Below, 8 point defects in crystals that contain tin with their change in volume per atom and distance to the site's neighbours, each value calculated at the CHGNet 0.3.0 level in the chgnet package.

| crystal | crystal structure | defect | change in volume (%) | mean distance to neighbours (Å) |
|---|---|---|---|---|
| Sn3N4 | P6_3/m | 12.5% C | 1.67 | 2.1060 |
| Si3Ge2SnN8 | Pm | Cr-doped, cell of 28 atoms | 0.08 | 1.8523 |
| Cd2SnSe3 | P-3m1 | Sb-doped, cell of 24 atoms | -0.18 | 3.0163 |
| SnPbTeSe | R3m | 25% Sb | -0.84 | 3.2158 |
| Cu3Sn | P6_3/mmc | 8.33% Co | -0.98 | 2.7198 |
| SnO2 | P4_2/mnm | Ir-doped, cell of 24 atoms | -1.41 | 2.0290 |
| Si3Sn | Pmma | 25% Ga | -2.08 | 2.6320 |
| SnS2 | Fd-3m | 12.5% Si | -2.73 | 2.3468 |

Sorted by change in volume per atom, the distance to the site's neighbours values are scattered without a clear pattern.